# Calculated outward shift of the neighbours and maximum shift of a host atom of point defects in crystals that contain arsenic

Using MACE 0.3.16 with MACE-MPA-0, the outward shift of the neighbours and maximum shift of a host atom were calculated for 11 point defects in crystals that contain arsenic, and the results are gathered in the table.

| crystal | crystal structure | defect | mean outward shift of neighbours (Å) | max. shift of a host atom (Å) |
|---|---|---|---|---|
| Al2AsP | P3m1 | Al vacancy (next to 3 As and 1 P), cell of 35 atoms | -0.387 | 0.50 |
| Ga4As3P | Amm2 | P vacancy, cell of 31 atoms | -0.360 | 0.43 |
| InAs | wurtzite | In vacancy, +2% biaxial strain in the (0001) plane, cell of 35 atoms | -0.262 | 0.27 |
| Ga2AsP | R3m | Ga vacancy (next to 4 P), cell of 31 atoms | -0.123 | 0.13 |
| In4As3P | P3m1 | In-on-As antisite (site 1 of 3), cell of 32 atoms | 0.098 | 0.12 |
| In2AsP | R3m | As-on-In antisite (next to 1 As and 3 P), cell of 32 atoms | -0.048 | 0.11 |
| AlAs | wurtzite | Al-on-As antisite, cell of 72 atoms | 0.110 | 0.11 |
| ThSc3As4 | Pm-3m | Sc-on-Th antisite, cell of 32 atoms | -0.098 | 0.10 |
| InPt5As | P4/mmm | Pt-on-As antisite, cell of 28 atoms | 0.073 | 0.08 |
| AlGa5As6 | R3 | As-on-Ga antisite (site 3 of 3), cell of 48 atoms | 0.056 | 0.06 |
| GaAlAs2 | Cm | As-on-Ga antisite (site 3 of 3), cell of 36 atoms | 0.045 | 0.06 |

In this set the maximum shift of a host atom and the outward shift of the neighbours pull in opposite directions: where the maximum shift of a host atom is larger, the outward shift of the neighbours is mostly smaller. Not every crystal follows this pattern. Compare the Al-on-As antisite in AlAs and the As-on-Ga antisite in GaAlAs2, whose maximum shift of a host atom values are 0.11 Å and 0.06 Å, respectively. Although the maximum shift of a host atom of the Al-on-As antisite in AlAs is larger, its outward shift of the neighbours (0.110 Å) is larger than that of the As-on-Ga antisite in GaAlAs2 (0.045 Å).